**Crystals that contain oxygen compared by maximum atomic spin moment and density of states near the Fermi level**

The table lists maximum atomic spin moment and density of states near the Fermi level for 9 crystals that contain oxygen, calculated with LAK in VASP. The geometries were taken from an earlier relaxation with r2SCAN. Mean atomic masses are listed for reference. They follow from the formula alone.

<table>
<tr><th>crystal</th><th>structure</th><th>max. spin moment of an atom (μB)</th><th>DOS within 0.2 eV of the Fermi level (states/eV per atom)</th><th>mean atomic mass (u)</th></tr>
<tr><td>SrTiRu2O6</td><td>P4/mmm</td><td>1.1</td><td>0.548</td><td>43.36</td></tr>
<tr><td>TiIrO3</td><td>R3c</td><td>0.6</td><td>0.517</td><td>57.62</td></tr>
<tr><td>VO2</td><td>rutile</td><td>1.1</td><td>0.429</td><td>27.65</td></tr>
<tr><td>Ba2NbRuO6</td><td>Fm-3m</td><td>0.8</td><td>0.335</td><td>56.46</td></tr>
<tr><td>BiFeO3</td><td>cubic perovskite</td><td>4.1</td><td>0.307</td><td>62.56</td></tr>
<tr><td>Sr2ZrRuO6</td><td>I4/m</td><td>1.4</td><td>0.286</td><td>46.35</td></tr>
<tr><td>CaRhO3</td><td>Cmcm</td><td>0.6</td><td>0.268</td><td>38.20</td></tr>
<tr><td>Ba2NbRuO6</td><td>P4/mmm</td><td>0.8</td><td>0.195</td><td>56.46</td></tr>
<tr><td>Sr2FeBiO6</td><td>P4/mmm</td><td>4.0</td><td>0.082</td><td>53.61</td></tr>
</table>

We see no clear relation between the density of states near the Fermi level and the maximum atomic spin moment here. No crystal here exceeds the density of states near the Fermi level of SrTiRu2O6, which is 0.548 states/eV per atom, and none falls below that of Sr2FeBiO6, which is 0.082 states/eV per atom.